# Calculated distance to the site's neighbours and change in volume per atom for point defects in crystals that contain tellurium

Listed are 11 point defects in crystals that contain tellurium with their distance to the site's neighbours and change in volume per atom, all calculated with SevenNet-l3i5 as implemented in SevenNet 0.13.0.

```
crystal,crystal structure,defect,mean distance to neighbours (Å),change in volume (%)
NaBiTe2,R3m,12.5% Mg,2.8464,-0.81
Pb2TeS,R-3m,"B-doped, cell of 28 atoms",2.7678,-1.79
Li2Cr3TeO8,R-3m,"Mn-doped, cell of 28 atoms",2.1799,0.88
Ca4Te3Se,Pm-3m,6.25% Bi,3.1441,0.25
MgCd2Te3,P3m1,"Cl-doped, cell of 24 atoms",2.9667,-0.53
ZnTe,zinc blende,"Al-doped, cell of 32 atoms",2.6714,-0.22
PbTe,rock salt,"As-doped, cell of 32 atoms",3.1430,-1.33
GaTlTe2,I4/mcm,"Cd-doped, cell of 32 atoms",2.8692,0.75
ZnCd2HgTe4,P3m1,"Bi-doped, cell of 32 atoms",2.8423,0.42
PtBiTe,P2_13,"Se-doped, cell of 24 atoms",2.7702,-1.13
Pb2TeSe,C2/m,"Al-doped, cell of 36 atoms",2.9147,0.18
```

The change in volume per atom and the distance to the site's neighbours show no clear relation in this table. The changes in volume per atom span -1.79 % (B-doped Pb2TeS) to 0.88 % (Mn-doped Li2Cr3TeO8). The 3 crystals that contain lead have a mean change in volume per atom of -0.98 %, the others one of -0.05 %.